This entry collects the shear modulus, density and longitudinal speed of sound of 18 crystals of space group I4/mmm. All values come from PBEsol calculations run in the unnamed plane-wave code.

| crystal | shear modulus (GPa) | density (g/cm³) | longitudinal speed of sound (km/s) |
|---|---|---|---|
| Hf3C2N | 202.6 | 13.264 | 6.332 |
| WMo8 | 130.9 | 11.422 | 6.346 |
| Co2Ni5Pt | 114.1 | 11.328 | 5.843 |
| Pt5Rh3 | 110.3 | 18.441 | 4.877 |
| Nb2Si2C3 | 104.7 | 5.905 | 7.777 |
| AlFe7 | 95.6 | 7.844 | 6.118 |
| YSc2BN4 | 95.2 | 4.525 | 8.081 |
| Ta8Au | 75.2 | 17.299 | 4.250 |
| Cu2PtRh | 65.6 | 13.649 | 4.773 |
| Al4Pt | 49.1 | 6.500 | 5.191 |
| Ca4As2O | 44.0 | 3.505 | 5.858 |
| Th2BiN2 | 41.0 | 10.315 | 3.546 |
| Ba3In2O5F2 | 37.0 | 6.387 | 4.777 |
| Ba3In2Cl2O5 | 33.7 | 5.924 | 4.465 |
| La2Sb | 31.1 | 7.062 | 3.736 |
| CoGe2 | 30.9 | 8.216 | 4.639 |
| La4InTe3 | 27.3 | 6.635 | 3.757 |
| K4I2BrCl | 8.4 | 3.257 | 2.925 |

Sorting the table by shear modulus shows the longitudinal speed of sound changing in the same direction in most cases, if not in all. Compare Co2Ni5Pt with YSc2BN4. The former has the higher shear modulus, 114.1 GPa against 95.2 GPa, but its longitudinal speed of sound is lower, 5.843 km/s against 8.081 km/s. The highest shear modulus in the set belongs to Hf3C2N (202.6 GPa), and the lowest belongs to K4I2BrCl (8.4 GPa).